For 12 nitrogen vacancies, we calculated the maximum gap near the Fermi level and defect formation energy with PBE, using VASP. The results are given below.

```json
[
  {"crystal": "ZnAl6SiN8", "crystal structure": "Pm", "defect": "N vacancy (site 6 of 6), cell of 31 atoms", "max. gap near the Fermi level (eV)": 2.197, "defect formation energy (eV)": 5.9},
  {"crystal": "MgSiN2", "crystal structure": "Pna2_1", "defect": "N vacancy (site 1 of 2), cell of 31 atoms", "max. gap near the Fermi level (eV)": 1.750, "defect formation energy (eV)": 5.3},
  {"crystal": "Si3GeSn2N8", "crystal structure": "Pm", "defect": "N vacancy (site 8 of 8), cell of 27 atoms", "max. gap near the Fermi level (eV)": 1.187, "defect formation energy (eV)": 4.6},
  {"crystal": "Si2GeN4", "crystal structure": "Cc", "defect": "N vacancy (site 1 of 4), cell of 27 atoms", "max. gap near the Fermi level (eV)": 1.052, "defect formation energy (eV)": 3.9},
  {"crystal": "Sc4AlIn2N7", "crystal structure": "R3m", "defect": "N vacancy (site 4 of 7), cell of 41 atoms", "max. gap near the Fermi level (eV)": 0.344, "defect formation energy (eV)": 3.8},
  {"crystal": "Sc3InN4", "crystal structure": "C2/m", "defect": "N vacancy (next to 6 Sc), cell of 31 atoms", "max. gap near the Fermi level (eV)": 0.619, "defect formation energy (eV)": 3.7},
  {"crystal": "AlGaIn3N5", "crystal structure": "R3m", "defect": "N vacancy (site 3 of 5), cell of 29 atoms", "max. gap near the Fermi level (eV)": 0.410, "defect formation energy (eV)": 3.6},
  {"crystal": "Sc4AlN5", "crystal structure": "C2/m", "defect": "N vacancy (next to 6 Sc), cell of 29 atoms", "max. gap near the Fermi level (eV)": 0.509, "defect formation energy (eV)": 3.5},
  {"crystal": "YAl2GaN4", "crystal structure": "P3m1", "defect": "N vacancy (next to 1 Al), cell of 31 atoms", "max. gap near the Fermi level (eV)": 0.876, "defect formation energy (eV)": 3.3},
  {"crystal": "ScAlGaN3", "crystal structure": "Imm2", "defect": "N vacancy (site 2 of 3), cell of 29 atoms", "max. gap near the Fermi level (eV)": 1.083, "defect formation energy (eV)": 3.2},
  {"crystal": "YSc2InN4", "crystal structure": "R3m", "defect": "N vacancy (next to 3 In and 3 Y), cell of 31 atoms", "max. gap near the Fermi level (eV)": 0.408, "defect formation energy (eV)": 1.9},
  {"crystal": "Al3Ga2In3N8", "crystal structure": "P3m1", "defect": "N vacancy (next to 1 Ga and 3 In), cell of 47 atoms", "max. gap near the Fermi level (eV)": 0.339, "defect formation energy (eV)": 1.2}
]
```

The N vacancy in ZnAl6SiN8 has the highest defect formation energy in the table, and the N vacancy in Al3Ga2In3N8 has the lowest defect formation energy. A larger maximum gap near the Fermi level is, in most cases, accompanied by a higher defect formation energy. The trend does not hold for the N vacancy in ScAlGaN3 and the N vacancy in Sc4AlIn2N7. Although the maximum gap near the Fermi level of the N vacancy in ScAlGaN3 is larger (1.083 eV compared with 0.344 eV), its defect formation energy is lower, at 3.2 eV against 3.8 eV. Crystals that contain silicon, 4 in number, have a mean defect formation energy of 4.9 eV, whereas the others have one of 3.0 eV.